**Calculated values of surface energy, band gap and ionisation energy across films with (101) faces**

For 15 films with (101) faces, the surface energy, band gap and ionisation energy were calculated with r2SCAN using the unnamed code, and the results are collected in the table below.

| crystal | crystal structure | film | surface energy (J/m²) | band gap (eV) | ionisation energy (eV) |
|---|---|---|---|---|---|
| Mg4SiGe(101) | P4/mmm | 14.5 Å | 0.66 | 0.625 | 3.3 |
| Bi2TeO2(101) | I4/mmm | 7.6 Å | 0.41 | 1.155 | 4.3 |
| LaZnPO(101) | P4/nmm | 10.9 Å | 0.89 | 1.330 | 2.9 |
| GeO2(101) | rutile | 9.7 Å | 1.76 | 2.531 | 7.7 |
| HfSnO4(101) | I4_1/amd | 9.7 Å | 1.16 | 2.620 | 6.6 |
| ScVO4(101) | I4_1/a | 13.2 Å | 0.93 | 2.890 | 6.8 |
| Ba3Lu2O6(101) | I4/mmm | 4.2 Å | 0.74 | 2.956 | 4.2 |
| BiVO4(101) | I4_1/a | 9.3 Å | 0.40 | 2.956 | 6.4 |
| TiO2(101) | I4_1/amd | 7.0 Å | 0.60 | 3.226 | 8.0 |
| YVO4(101) | I4_1/a | 9.1 Å | 1.09 | 3.424 | 6.3 |
| ZrO2(101) | P4_2/nmc | 5.9 Å | 1.21 | 4.119 | 6.9 |
| HfO2(101) | P4_2/nmc | 14.6 Å | 1.34 | 4.782 | 7.0 |
| LaNbO4(101) | I4_1/a | 4.9 Å | 0.92 | 4.901 | 7.0 |
| CO2(101) | P4_12_12 | 9.9 Å | -0.11 | 5.482 | 9.8 |
| BeO(101) | P4_2/mnm | 7.0 Å | 1.83 | 6.156 | 7.5 |

In terms of ionisation energy, the extremes are CO2(101) (9.8 eV) and LaZnPO(101) (2.9 eV). Crystals with a larger band gap generally have a higher ionisation energy as well, although the trend is not without exceptions. YVO4(101) and GeO2(101) go against this tendency. YVO4(101) has the larger band gap (3.424 eV against 2.531 eV), yet its ionisation energy is lower (6.3 eV against 7.7 eV).